Calculated lattice parameter a, maximum zone-centre phonon frequency without LO shift, minimum optical phonon frequency and formation energy of crystals of space group Fm-3m that contain oxygen

Below are the lattice parameter a, maximum zone-centre phonon frequency without LO shift, minimum optical phonon frequency and formation energy of 11 crystals of space group Fm-3m that contain oxygen. These were computed, not measured. We used SevenNet-0 as run in SevenNet.

| crystal | a (Å) | max. phonon at Γ, no LO shift (cm⁻¹) | min. optical phonon at Γ (cm⁻¹) | formation energy (eV/atom) |
|---|---|---|---|---|
| SrNbRu2O6 | 7.7989 | 736 | -382.2 | -1.123 |
| ScPb2BiO6 | 8.3670 | 772 | -190.8 | -1.610 |
| Ca2TiPbO6 | 8.1196 | 849 | -227.2 | -2.293 |
| LaTaPb2O6 | 8.6980 | 777 | -209.7 | -2.224 |
| Sr2TiPbO6 | 8.2073 | 772 | -159.1 | -2.401 |
| LaTaSn2O6 | 8.6637 | 801 | -228.1 | -2.086 |
| TiPb2BiO6 | 8.3416 | 707 | -176.6 | -1.607 |
| In6IrSn2O8 | 10.4284 | 520 | 56.5 | -1.278 |
| BaSrRu2O6 | 8.0502 | 572 | -134.3 | -1.758 |
| BaSrTa2O6 | 8.2070 | 751 | 75.0 | -2.902 |
| ZrRuPb2O6 | 8.1794 | 753 | -161.8 | -1.681 |

In6IrSn2O8 had the largest lattice parameter a in the table, 10.4284 Å. SrNbRu2O6 had the smallest, 7.7989 Å. Lattice parameter a and minimum optical phonon frequency showed no clear relation in this table. Among the crystals that contain ruthenium, 3 in all, the lattice parameter a averaged 8.0095 Å. The remaining crystals averaged 8.6291 Å. Compare Ca2TiPbO6 with BaSrTa2O6. Their lattice parameter a values were close, 8.1196 Å and 8.2070 Å. Their minimum optical phonon frequency values, -227.2 cm⁻¹ and 75.0 cm⁻¹, were clearly apart.

We read the negative entries in the table as imaginary frequencies. Where they appeared, the structure was not stable in this form.